For 10 crystals of four elements, the following table gives the mean nearest-neighbour distance, density and band gap. These values come from calculations with r2SCAN, carried out in VASP 6.6.1.

| crystal | mean nearest-neighbour distance (Å) | density (g/cm³) | band gap (eV) |
|---|---|---|---|
| MgScS2I (I-4m2) | 2.56 | 3.2 | 2.424 |
| Cs2Rb2Br2O (I4/mmm) | 2.96 | 3.5 | 0.682 |
| AlGa5As2P4 (Cm) | 2.38 | 4.3 | 1.729 |
| Sr3Sc2HfO9 (P-3m1) | 2.21 | 5.4 | 0.000 |
| Sc2GaInN4 (Cm) | 2.20 | 6.1 | 1.829 |
| TiTaSn2O6 (P4/mmm) | 2.13 | 7.3 | 0.000 |
| CdPb3Te2S2 (Cmm2) | 2.91 | 7.4 | 0.000 |
| HfNb2NiSi4 (Pm) | 2.42 | 7.4 | 0.000 |
| HfTa2Nb2C5 (R-3m) | 2.24 | 11.4 | 0.000 |
| HfTaW2N4 (Pmm2) | 2.20 | 15.2 | 0.000 |

If we order the crystals by band gap, we see that those with a larger band gap mostly have a lower density, though not in every case. Sc2GaInN4 and Cs2Rb2Br2O run against this tendency. Sc2GaInN4 has the larger band gap (1.829 eV against 0.682 eV), while its density of 6.1 g/cm³ is higher than the 3.5 g/cm³ of Cs2Rb2Br2O. The two ends of the table in density are HfTaW2N4, with 15.2 g/cm³, and MgScS2I, with 3.2 g/cm³, the former having the highest density and the latter the lowest density.

These calculations cannot tell us whether each of the crystals can be made, and some of them have so far existed only on paper.